**Computed distance to the site's neighbours and change in volume per atom across point defects in crystals that contain palladium**

The table below lists the distance to the site's neighbours and change in volume per atom of 14 point defects in crystals that contain palladium. I calculate all values with PET-OMat-S in UPET.

```
crystal	crystal structure	defect	mean distance to neighbours (Å)	change in volume (%)
PdSe2	Pa-3	25% Co	2.4401	-5.6
PdPt3Si4	Pm	16.7% Co, +1.5% biaxial strain in the (010) plane	2.6038	-2.6
NiPdGe	P4/nmm	25% Fe	2.8346	-1.7
La2Au5Pd5	P-3m1	Y-doped, cell of 36 atoms	3.4686	-0.8
ZrPd7As2	I4/mmm	Pt-doped, cell of 30 atoms	2.8538	0.0
CoNiPd2	P4/mmm	12.5% Cu	2.6775	0.1
Pd6Si2Ge	P3	Al-doped, cell of 27 atoms	2.6107	0.3
ThPd	Pnma	Ag-doped, cell of 32 atoms	3.1066	0.6
SrPd5	P6/mmm	Ba-doped, cell of 36 atoms	3.4294	0.7
Pd3Ru3Re2	C2/m	Au-doped, cell of 32 atoms	2.7972	0.8
Pd2Si	P-62m	16.7% Al	2.5436	0.9
Ni3Pd	P4/mmm	25% Ag	2.6649	1.0
LaPd2As2	I4/mmm	Cd-doped, cell of 25 atoms	2.7186	2.0
SrPd2As2	P4/mmm	8.33% In	2.7569	2.5
```

Sorting by distance to the site's neighbours does not bring the change in volume per atom into any clear order in this set.